Calculated Fermi velocity and maximum atomic spin moment of crystals that contain germanium

We calculated the Fermi velocity and maximum atomic spin moment of 7 crystals that contain germanium with r2SCAN, running VASP, and the values are set out in the table below. Before these calculations, the structures had been relaxed with a different method, PBE.

| crystal | mean Fermi velocity (×10⁵ m/s) | max. spin moment of an atom (μB) |
|---|---|---|
| CoGe (CsCl type) | 7.73 | 0.99 |
| MnCoNiGe (F-43m) | 6.33 | 3.73 |
| GdGaGe (P-6m2) | 5.15 | 6.81 |
| Co2SiGe (P4/mmm) | 4.74 | 0.80 |
| Mn2HgGe (Pmmm) | 3.94 | 3.63 |
| CoPdGe (P3m1) | 3.78 | 1.52 |
| NdGaGe (P-6m2) | 2.35 | 2.94 |

Among the crystals of the table, GdGaGe had the largest maximum atomic spin moment, at 6.81 μB, and Co2SiGe the smallest, at 0.80 μB. In this table, knowing the Fermi velocity of a crystal said little about its maximum atomic spin moment. The mean maximum atomic spin moment was 1.76 μB for the 4 crystals that contain cobalt and 4.46 μB for the others.